Crystals of space group P-6m2 that contain sulfur: formation energy and lattice parameter a

Values of formation energy and lattice parameter a for 8 crystals of space group P-6m2 that contain sulfur. They were calculated in GPAW with PBE+D3(BJ).

| crystal | formation energy (eV/atom) | a (Å) |
|---|---|---|
| SnTeS | -0.11 | 3.6143 |
| GaTlSeS | -0.38 | 3.8865 |
| NbGaS4 | -0.67 | 3.3775 |
| V3ReSe4S4 | -0.70 | 3.2330 |
| ReWMo2S8 | -0.85 | 3.1467 |
| TaSeS | -1.00 | 3.3605 |
| NbW3S8 | -1.01 | 3.1876 |
| HfW3S8 | -1.03 | 3.2356 |

GaTlSeS has the largest lattice parameter a in the table, 3.8865 Å. ReWMo2S8 has the smallest lattice parameter a, 3.1467 Å. The formation energy follows the lattice parameter a in most cases. A larger lattice parameter a tends to mean a higher formation energy. HfW3S8 goes against this: its lattice parameter a is larger than that of ReWMo2S8 (3.2356 Å against 3.1467 Å), yet its formation energy is lower (-1.03 eV/atom against -0.85 eV/atom).

Some of these crystals exist only on paper. Calculations of this kind cannot tell which ones can be made.